Calculated band gaps of crystals of space group Pm

Calculated with G0W0@PBE in VASP, the band gaps of 14 crystals of space group Pm are set out below. The structures used had previously been relaxed with PBE. The mean atomic mass requires no calculation, being determined by the formula.

```json
[
  {"crystal": "GeSnTe2", "band gap (eV)": 0.2, "mean atomic mass (u)": 111.6},
  {"crystal": "Bi2Sb2Te3Se3", "band gap (eV)": 0.7, "mean atomic mass (u)": 128.1},
  {"crystal": "ScBiSb2Te3Se3", "band gap (eV)": 1.2, "mean atomic mass (u)": 111.7},
  {"crystal": "AlGa2InAs2P2", "band gap (eV)": 1.3, "mean atomic mass (u)": 61.6},
  {"crystal": "Al3BP2N2", "band gap (eV)": 1.5, "mean atomic mass (u)": 22.7},
  {"crystal": "Ga3InN4", "band gap (eV)": 1.5, "mean atomic mass (u)": 47.5},
  {"crystal": "Ga4TeSeS2", "band gap (eV)": 1.8, "mean atomic mass (u)": 68.7},
  {"crystal": "MgZn3O4", "band gap (eV)": 2.4, "mean atomic mass (u)": 35.6},
  {"crystal": "TaNbO5", "band gap (eV)": 3.0, "mean atomic mass (u)": 50.6},
  {"crystal": "BaSrTi2O6", "band gap (eV)": 3.8, "mean atomic mass (u)": 41.7},
  {"crystal": "KScHfSnO6", "band gap (eV)": 4.1, "mean atomic mass (u)": 47.7},
  {"crystal": "Al2GaBN4", "band gap (eV)": 4.7, "mean atomic mass (u)": 23.8},
  {"crystal": "ScAl3N4", "band gap (eV)": 4.7, "mean atomic mass (u)": 22.7},
  {"crystal": "GaAl3N4", "band gap (eV)": 4.8, "mean atomic mass (u)": 25.8}
]
```

The band gap ranges from 0.2 eV for GeSnTe2 to 4.8 eV for GaAl3N4. Crystals with a larger band gap tend to have a lower mean atomic mass. KScHfSnO6 is an exception: its band gap is larger than that of Al3BP2N2 (4.1 eV against 1.5 eV), yet its mean atomic mass is higher (47.7 u against 22.7 u). The mean band gap is 1.0 eV for the 4 crystals that contain tellurium and 3.2 eV for the remainder.